**Mean nearest-neighbour distance and maximum zone-centre phonon frequency without LO shift of crystals that contain gallium**

This table holds mean nearest-neighbour distance and maximum zone-centre phonon frequency without LO shift for 13 crystals that contain gallium. The calculations used PBEsol as implemented in the unnamed code. The mean atomic mass is not a calculated result. It follows from the formula.

| crystal | structure | mean nearest-neighbour distance (Å) | mean atomic mass (u) | max. phonon at Γ, no LO shift (cm⁻¹) |
|---|---|---|---|---|
| GaAg6Sb | Pmm2 | 2.86 | 104.84 | 164.19 |
| Mn2GaAgTe4 | I-42m | 2.66 | 99.73 | 198.01 |
| TiGa2 | P6/mmm | 2.60 | 62.44 | 236.61 |
| GaIn4AsP4 | R3m | 2.50 | 72.78 | 352.31 |
| GaNi4Sn2Sb | I4/mmm | 2.49 | 82.96 | 227.77 |
| Ga5CuSe8 | F-43m | 2.45 | 74.57 | 245.83 |
| GaFe6Ge2 | P-62m | 2.43 | 61.12 | 305.93 |
| Al2Ga2As3P | P-4m2 | 2.42 | 56.14 | 417.96 |
| Ga3As2P | Imm2 | 2.39 | 65.00 | 354.21 |
| AlGa3As2P2 | Cm | 2.38 | 55.99 | 426.87 |
| Ga3InBAs5 | R3m | 2.36 | 70.94 | 611.30 |
| BaZrGa2O6 | P4/mmm | 2.05 | 46.40 | 783.70 |
| AlGaCO | P3m1 | 1.94 | 31.18 | 658.58 |

In most cases, the crystal with the higher maximum zone-centre phonon frequency without LO shift has the smaller mean nearest-neighbour distance. The trend fails for GaIn4AsP4 and Ga5CuSe8. GaIn4AsP4 has the higher maximum zone-centre phonon frequency without LO shift of the two, 352.31 cm⁻¹ against 245.83 cm⁻¹. Still, its mean nearest-neighbour distance is larger, at 2.50 Å against 2.45 Å. BaZrGa2O6 has the highest maximum zone-centre phonon frequency without LO shift, at 783.70 cm⁻¹. GaAg6Sb has the lowest maximum zone-centre phonon frequency without LO shift, at 164.19 cm⁻¹.